The table covers 11 crystals of space group Imm2 that contain phosphorus. Their lattice parameter a and minimum direct gap were not measured but calculated, using PBE as implemented in the unnamed plane-wave code.

```
crystal,a (Å),minimum direct gap (eV)
Al2GaP3,3.90,1.948
AlGa4P5,3.90,1.769
Al2InP3,3.99,1.689
Al2GaAsP2,3.95,1.603
Al2GaAs2P,4.00,1.540
Al5AsP4,3.93,1.462
Ga5AsP4,3.93,1.216
GaIn2P3,4.10,0.662
Ga3As2P,4.01,0.584
In5AsP4,4.25,0.191
AlIn2SbP2,4.24,0.178
```

- A larger minimum direct gap tended to go with a smaller lattice parameter a in this table.
- An example that did not follow was Al2InP3 against Al5AsP4. The minimum direct gap was 1.689 eV for Al2InP3 and 1.462 eV for Al5AsP4, yet the lattice parameter a of Al2InP3 (3.99 Å) was larger than that of Al5AsP4 (3.93 Å).
- The 7 crystals that contain aluminium had a mean minimum direct gap of 1.456 eV, the others one of 0.663 eV.